The exciton binding energy and energy of the first bright exciton of crystals of four elements

For 8 crystals of four elements, the exciton binding energy and energy of the first bright exciton were calculated with HSE06+BSE, using VASP, and are collected in the table below. The crystal structures were relaxed beforehand with r2SCAN. The mean atomic mass is not a result of the calculations. It follows directly from the chemical formula.

| crystal | structure | binding energy of the lowest direct exciton (eV) | first bright exciton (eV) | mean atomic mass (u) |
|---|---|---|---|---|
| SrCaTi2O6 | R3 | 1.07 | 4.357 | 32 |
| Sc2TaNbO8 | P2 | 0.72 | 4.779 | 41 |
| SiBPN4 | R3 | 0.85 | 5.219 | 18 |
| AgCSN | R3m | 0.71 | 3.110 | 41 |
| BaHfP2O8 | P-3m1 | 1.22 | 5.465 | 42 |
| Ti2SnPbO6 | I4mm | 0.42 | 2.882 | 52 |
| Li3TaSe3S | R3m | 1.65 | 2.621 | 59 |
| BaHfSb2O8 | P-3m1 | 1.28 | 3.014 | 57 |

There is a general trend in the table. When the energy of the first bright exciton is higher, the mean atomic mass is in most cases lower. The trend does not hold for BaHfP2O8 and SrCaTi2O6. Although BaHfP2O8 has the higher energy of the first bright exciton, 5.465 eV compared with 4.357 eV, its mean atomic mass of 42 u is higher than that of SrCaTi2O6, 32 u. Some of these crystals exist only on paper, and calculations like these do not show which of them can be made.